**Computed longitudinal speed of sound and shear modulus for crystals of space group Cmcm**

The table below lists the longitudinal speed of sound and shear modulus of 12 crystals of space group Cmcm, all calculated with PBEsol in VASP 6.6.1.

```
crystal  longitudinal speed of sound (km/s)  shear modulus (GPa)
Rh2W                                    5.9                  157
NiB                                     7.7                  117
LiTi2N3                                 8.1                   73
Al2Co                                   6.8                   61
Ti3Ru                                   6.0                   60
Si                                      8.2                   46
LaCN2F                                  5.6                   41
CaGa                                    4.6                   28
CuAgS                                   3.4                   17
K2AgP                                   3.6                   13
K2CuP                                   3.8                   12
K2AuP                                   2.9                   12
```

Broadly, where the shear modulus is higher, the longitudinal speed of sound is higher too. Rh2W and Si run against this pattern. Rh2W has the higher shear modulus (157 GPa vs. 46 GPa), and still its longitudinal speed of sound, 5.9 km/s, is lower than the 8.2 km/s found for Si.